Lattice parameter b, lattice parameter a and formation energy of crystals of space group Pmm2 that contain bromine

The table lists the lattice parameter b, lattice parameter a and formation energy of 6 crystals of space group Pmm2 that contain bromine, all calculated with PET-MAD-S 1.6 in UPET.

| crystal | b (Å) | a (Å) | formation energy (eV/atom) |
|---|---|---|---|
| Hg4PTe2Br | 9.388 | 4.5083 | −0.1975 |
| Cd4PTe2Br | 9.173 | 4.5168 | −0.5279 |
| Mg4PTe2Br | 9.003 | 4.4553 | −1.0218 |
| Cs2Pb2I3Br3 | 8.643 | 6.1507 | −1.4527 |
| Zn4PTe2Br | 8.589 | 4.1719 | −0.5641 |
| SrCdAsBr | 6.137 | 4.4896 | −1.1309 |

The table shows a tendency for the formation energy to rise along with the lattice parameter b. Mg4PTe2Br and Zn4PTe2Br go against this tendency. Mg4PTe2Br has the larger lattice parameter b (9.003 Å against 8.589 Å), yet its formation energy, −1.0218 eV/atom, is lower than that of Zn4PTe2Br, −0.5641 eV/atom.

Cs2Pb2I3Br3 and Zn4PTe2Br have nearly the same lattice parameter b, 8.643 Å and 8.589 Å, but clearly different formation energies, −1.4527 eV/atom and −0.5641 eV/atom. Each step in Zn4PTe2Br 8.589 Å, Cd4PTe2Br 9.173 Å, Hg4PTe2Br 9.388 Å takes one element one period further down its group, and each step raises the lattice parameter b. At the top of the lattice parameter b range stands Hg4PTe2Br with 9.388 Å. At the bottom stands SrCdAsBr with 6.137 Å.